Crystals of space group Amm2 that contain tin: densities

The table gives densities of 13 crystals of space group Amm2 that contain tin. These are calculated values, obtained with PBE in VASP 6.6.1. Mean atomic mass comes from the chemical formula, not from the calculations.

| crystal | density (g/cm³) | mean atomic mass (u) |
|---|---|---|
| Cu2AuSn | 11.1 | 111 |
| Co2Cu3AgSn2 | 9.2 | 82 |
| FeCu2Sn | 8.7 | 75 |
| ZrHf2SnO8 | 8.3 | 58 |
| ZrSnPb2O6 | 8.1 | 72 |
| Ba3ZrNbSnO9 | 6.5 | 57 |
| ZnCdSn2O4 | 6.2 | 60 |
| Ba2Ti4SnPbO12 | 5.7 | 49 |
| SrZr2SnO6 | 5.4 | 48 |
| Ca2ZnSn | 3.8 | 66 |
| Si5Ge2Sn | 3.7 | 51 |
| Si5SnC2 | 3.7 | 35 |
| Ca3Ti2SnO9 | 3.5 | 32 |

Cu2AuSn has the highest density in the table, at 11.1 g/cm³. Ca3Ti2SnO9 has the lowest, at 3.5 g/cm³. Sorting by density roughly sorts by mean atomic mass too. A higher density mostly means a higher mean atomic mass. Ba3ZrNbSnO9 and Ca2ZnSn do not fit. With 6.5 g/cm³ against 3.8 g/cm³, Ba3ZrNbSnO9 has the higher density. Its mean atomic mass, 57 u, is nonetheless lower than that of Ca2ZnSn, 66 u. Density is mean atomic mass divided by volume per atom. Ca2ZnSn has the heavier atoms, but its volume per atom is 28.68 Å³, against 14.69 Å³ for Ba3ZrNbSnO9. That makes Ca2ZnSn the less dense one. Compare also SrZr2SnO6 with Si5Ge2Sn. The density is higher for SrZr2SnO6 (5.4 g/cm³) than for Si5Ge2Sn (3.7 g/cm³). The mean atomic mass does not follow. It is lower for SrZr2SnO6 (48 u) than for Si5Ge2Sn (51 u). The volume per atom of Si5Ge2Sn is 22.91 Å³. For SrZr2SnO6 it is 14.81 Å³. This is why Si5Ge2Sn is less dense, even with heavier atoms. Density equals mean atomic mass divided by volume per atom. Mean density: 9.7 g/cm³ for the 3 crystals that contain copper, 5.5 g/cm³ for the rest.